## Volume per atom and density across crystals that contain aluminium

Below are 9 crystals that contain aluminium with their volume per atom and density, all computed at the r2SCAN level using the unnamed plane-wave code.

```
crystal              volume per atom (Å³)  density (g/cm³)
AlGa3As3P (Pmm2)                    22.15              4.6
AlIn3P2N2 (Cm)                      18.95              5.1
Li3AlGa2Se3S3 (Cm)                  17.71              4.1
TiAlCu (Imma)                       14.47              5.3
Ti3Nb3Al2C4 (P-3m1)                 13.04              5.6
Ti3V3Al2C4 (P-3m1)                  11.69              4.7
Al2CoNi (P4/mmm)                    11.51              6.2
Al4C3 (R-3m)                        11.46              3.0
Ti3Al2N5 (C2/m)                      9.05              4.9
```

Here the density does not follow the volume per atom in any obvious way. Density is the mean atomic mass divided by the volume per atom. With mass in u and volume in Å³, multiplying by 1.6605 gives g/cm³.